I used UPET 0.3.1 with PET-OMat-S to calculate the formation energy, elastic constant C13 and Debye temperature of 9 crystals of space group R3m. The table collects the results. The mean atomic mass is listed for reference and follows from the formula alone.

```json
[
  {"crystal": "WMoC", "formation energy (eV/atom)": -0.0565, "C13 (GPa)": 214.73, "elastic Debye temperature (K)": 418, "mean atomic mass (u)": 97},
  {"crystal": "V2Ni9W", "formation energy (eV/atom)": -0.1337, "C13 (GPa)": 136.42, "elastic Debye temperature (K)": 435, "mean atomic mass (u)": 68},
  {"crystal": "TiCoRu3Si10", "formation energy (eV/atom)": -0.3157, "C13 (GPa)": 105.53, "elastic Debye temperature (K)": 415, "mean atomic mass (u)": 46},
  {"crystal": "TaSiC2", "formation energy (eV/atom)": 0.0640, "C13 (GPa)": 101.21, "elastic Debye temperature (K)": 484, "mean atomic mass (u)": 58},
  {"crystal": "Al2B3As5", "formation energy (eV/atom)": 0.0038, "C13 (GPa)": 49.20, "elastic Debye temperature (K)": 459, "mean atomic mass (u)": 46},
  {"crystal": "Cd8Te3Se4S", "formation energy (eV/atom)": -0.5461, "C13 (GPa)": 26.82, "elastic Debye temperature (K)": 169, "mean atomic mass (u)": 102},
  {"crystal": "Zn7Te5Se2", "formation energy (eV/atom)": -0.5239, "C13 (GPa)": 23.67, "elastic Debye temperature (K)": 220, "mean atomic mass (u)": 90},
  {"crystal": "GeSn4Te4S", "formation energy (eV/atom)": -0.2604, "C13 (GPa)": 20.84, "elastic Debye temperature (K)": 150, "mean atomic mass (u)": 109},
  {"crystal": "GeSnTeSe", "formation energy (eV/atom)": -0.2593, "C13 (GPa)": 20.32, "elastic Debye temperature (K)": 184, "mean atomic mass (u)": 99}
]
```

Where the Debye temperature is higher, the elastic constant C13 tends to be higher too. One deviation concerns TaSiC2 and WMoC: with 484 K against 418 K, TaSiC2 has the higher Debye temperature, yet its elastic constant C13, 101.21 GPa, is lower than the 214.73 GPa of WMoC.

I find another exception in Al2B3As5 versus TiCoRu3Si10. The Debye temperature is higher for Al2B3As5, 459 K against 415 K, but the elastic constant C13 of Al2B3As5 (49.20 GPa) is lower than that of TiCoRu3Si10 (105.53 GPa). Separating out the 4 crystals that contain tellurium gives a mean elastic constant C13 of 22.91 GPa for them and 121.42 GPa for the rest. In Debye temperature, WMoC and TiCoRu3Si10 are almost equal, at 418 K and 415 K. In elastic constant C13 they are not, at 214.73 GPa and 105.53 GPa. No crystal here has an elastic constant C13 above that of WMoC (214.73 GPa) or below that of GeSnTeSe (20.32 GPa).